The table below lists the density and formation energy of 8 crystals that contain barium, all calculated with PET-MAD-S 1.6 in UPET 0.3.1.

\begin{tabular}{lrr}
\hline
crystal & density (g/cm³) & formation energy (eV/atom) \\
\hline
BaSrMg2 (Cm) & 2.9 & -0.0241 \\
BaH2 (Pnma) & 4.2 & -0.6196 \\
Ba2ZrHfS6 (P-3m1) & 4.8 & -2.1158 \\
BaCu (P6\_3/mmc) & 4.8 & -0.0646 \\
BaAlGeF (P4/nmm) & 4.8 & -1.9150 \\
BaAu4S6 (R-3m) & 5.1 & -0.4074 \\
Ba2NbSbSe6 (P-3m1) & 5.4 & -1.2640 \\
Ba3Mg2Hf3Sb10 (Amm2) & 7.3 & -0.5026 \\
\hline
\end{tabular}

Of all the entries, Ba3Mg2Hf3Sb10 has the highest density, at 7.3 g/cm³, and BaSrMg2 has the lowest, at 2.9 g/cm³. As far as this table goes, the density and the formation energy are not related in any obvious way.